## Crystals of space group P4/mmm, with calculated entropy at 298 K, transverse speed of sound, linear thermal expansion coefficient at 300 K and formation energy

For 7 crystals of space group P4/mmm, the entropy at 298 K, transverse speed of sound, linear thermal expansion coefficient at 300 K and formation energy were calculated with PET-OMAD-S in UPET and collected in the table below.

```
crystal  entropy at 298 K (J/(K·mol of atoms))  transverse speed of sound (km/s)  linear thermal expansion at 300 K (×10⁻⁶/K)  formation energy (eV/atom)
CaPbTe2                                     48                             1.841                                           17                      −1.006
ZrTiC2                                      16                             4.944                                            8                      −0.834
Ti2CuRu                                     33                             2.917                                           11                      −0.369
NaAgCl2                                     42                             1.837                                           32                      −1.127
TiAlN2                                      13                             6.150                                            6                      −1.523
SnPb                                        60                             0.979                                           28                       0.097
CuAu                                        41                             1.633                                           17                      −0.059
```

The crystals with the higher formation energy generally had the lower transverse speed of sound. Not every crystal followed this tendency. ZrTiC2, with a formation energy of −0.834 eV/atom, had a higher formation energy than NaAgCl2 (−1.127 eV/atom), yet its transverse speed of sound of 4.944 km/s was higher than the 1.837 km/s of NaAgCl2. The formation energy ranged from −1.523 eV/atom for TiAlN2 to 0.097 eV/atom for SnPb.